## Computed mean nearest-neighbour distances of selected crystals of space group R-3

The table lists the mean nearest-neighbour distances of 15 crystals of space group R-3, calculated with r2SCAN+D3(BJ)-ATM in the unnamed plane-wave code. The mean atomic mass follows from the formula alone and was not calculated.

| crystal | mean nearest-neighbour distance (Å) | mean atomic mass (u) |
|---|---|---|
| GeSbTe3 | 2.6573 | 115.4 |
| ZrHf2Se6 | 2.6717 | 102.4 |
| Ba2TaBiO6 | 2.1726 | 76.1 |
| Ba2LaTaO6 | 2.1795 | 69.1 |
| GaIn3O6 | 2.0501 | 51.0 |
| Li2TaNbO6 | 1.9739 | 38.4 |
| MgSnO3 | 2.0336 | 38.2 |
| GaInF6 | 1.9114 | 37.3 |
| ZnGeO3 | 1.8925 | 37.2 |
| SrTiO3 | 1.9972 | 36.7 |
| KNbO3 | 2.0526 | 36.0 |
| Sc3InO6 | 2.0662 | 34.6 |
| TiZnO3 | 1.8980 | 32.2 |
| Sc6TeO12 | 1.9919 | 31.0 |
| CaTiO3 | 1.9571 | 27.2 |

Across the table, mean nearest-neighbour distance and mean atomic mass tend to increase together: crystals with a larger mean nearest-neighbour distance mostly have a higher mean atomic mass. Comparing Sc3InO6 with Li2TaNbO6 gives a counterexample. The mean nearest-neighbour distance of Sc3InO6 (2.0662 Å) exceeds that of Li2TaNbO6 (1.9739 Å), while the mean atomic mass of Sc3InO6 (34.6 u) is lower than that of Li2TaNbO6 (38.4 u). Sc6TeO12 and ZnGeO3 do not follow the tendency either. The mean nearest-neighbour distance of Sc6TeO12 (1.9919 Å) is larger than that of ZnGeO3 (1.8925 Å), and the mean atomic mass of Sc6TeO12 (31.0 u) is nevertheless lower than that of ZnGeO3 (37.2 u). The mean nearest-neighbour distance ranges from 1.8925 Å for ZnGeO3 to 2.6717 Å for ZrHf2Se6.